For 10 crystals that contain nitrogen we collect here the band gaps, obtained from calculations with PBE in FLEUR. All structures were first relaxed with PBEsol and then used as they were. The mean atomic mass is included for reference. It comes from the formula, not from the calculations. With PBE, calculated band gaps tend to be smaller than the measured ones.

```
crystal,band gap (eV),mean atomic mass (u)
TaNbN2 (P-6),0.00,75.5
Sc2InN3 (P2_1/m),1.26,41.1
TiCrN2 (P4/mmm),0.00,32.0
YAl5N6 (P3m1),2.61,25.7
HfTiVN3 (P3m1),0.00,53.2
ScAl5N6 (P3m1),3.07,22.0
Sc2AlInN4 (R-3m),1.40,36.0
InAlN2 (P-4m2),1.17,42.5
Y2Sc2AlN5 (R3m),0.15,36.5
Ta2N (P-31m),0.00,125.3
```

- If we separate out the 5 crystals that contain aluminium, their mean band gap comes to 1.68 eV, while the rest average 0.25 eV.
- There is a general tendency for the mean atomic mass to be lower where the band gap is larger.
- The tendency breaks down for InAlN2 and TiCrN2: InAlN2 has the larger band gap of the two (1.17 eV against 0.00 eV), yet its mean atomic mass (42.5 u) is higher than that of TiCrN2 (32.0 u).